**Elastic constant C12, formation energy, elastic constant C44 and elastic constant C11 of crystals of space group P3m1 that contain chlorine**

This entry lists 9 crystals of space group P3m1 that contain chlorine together with their elastic constant C12, formation energy, elastic constant C44 and elastic constant C11, which I obtained from PET-MAD-S 1.6 calculations in UPET.

\begin{tabular}{lrrrr}
\hline
crystal & C12 (GPa) & formation energy (eV/atom) & C44 (GPa) & C11 (GPa) \\
\hline
Ag2ICl & 30.3 & -0.4969 & 0.55 & 36 \\
Ca2BiCl & 16.5 & -1.5778 & 1.38 & 37 \\
Ca2PCl & 23.1 & -1.8911 & 2.09 & 69 \\
Ca2AsCl & 22.2 & -1.8974 & 2.98 & 62 \\
Cd2PCl & 42.6 & -0.5163 & 3.44 & 68 \\
Cd2AsCl & 41.5 & -0.5241 & 6.80 & 67 \\
Cd4BiAsCl2 & 37.5 & -0.4088 & 7.32 & 45 \\
Cu2ICl & 41.2 & -0.3922 & 9.85 & 69 \\
Mg2PCl & 37.1 & -1.2703 & 11.38 & 98 \\
\hline
\end{tabular}

In this set the formation energy is lowest for Ca2AsCl (-1.8974 eV/atom) and highest for Cu2ICl (-0.3922 eV/atom). As a rule, a higher formation energy goes with a higher elastic constant C12 in this table.

An exception I find is Ag2ICl, whose formation energy (-0.4969 eV/atom) is higher than that of Cd2AsCl (-0.5241 eV/atom) while its elastic constant C12 (30.3 GPa) is lower than that of Cd2AsCl (41.5 GPa). A further exception appears when I compare Cd4BiAsCl2 with Cd2PCl. Cd4BiAsCl2 has the higher formation energy of the two, -0.4088 eV/atom against -0.5163 eV/atom, yet the elastic constant C12 of Cd4BiAsCl2 is lower, with 37.5 GPa against 42.6 GPa for Cd2PCl. The 3 crystals that contain calcium have a mean formation energy of -1.7888 eV/atom, the others one of -0.6014 eV/atom.